Calculated mean nearest-neighbour distance and formation energy are given here for 12 crystals that contain lead. The method is PET-OMAD-S, and the program is UPET. The mean atomic mass is taken from the formula, not from the calculations.

```
crystal,mean atomic mass (u),mean nearest-neighbour distance (Å),formation energy (eV/atom)
Sn3PbTe4 (Pm-3m),134,3.163,-0.3124
CsPbBrCl2 (P4/mmm),98,3.066,-1.4884
Pb8Se5S3 (P2/m),134,3.002,-0.5304
AuPdPb4 (I422),189,2.975,-0.1366
SnPb5Se2S4 (C2/m),120,2.939,-0.5235
GePb2Se3 (P-3m1),121,2.923,-0.4170
ZnPb4 (Ccce),179,2.905,0.0795
Si3Ge6Sn2Pb (Cm),80,2.484,0.1092
TaPbP2Cl (Ima2),97,2.475,-0.3086
Ge2Pb5C3 (R3m),122,2.451,1.0947
SiSnPb2P4 (I-4),86,2.440,0.0791
Si7Pb (Cm),50,2.385,0.1755
```

Of the crystals in the table, Sn3PbTe4 has the largest mean nearest-neighbour distance, at 3.163 Å. The smallest mean nearest-neighbour distance belongs to Si7Pb, at 2.385 Å. Where the formation energy is higher, the mean nearest-neighbour distance is usually smaller. One exception is Sn3PbTe4. Its formation energy of -0.3124 eV/atom exceeds the -0.5304 eV/atom of Pb8Se5S3. Its mean nearest-neighbour distance, 3.163 Å, is nevertheless larger than the 3.002 Å of Pb8Se5S3.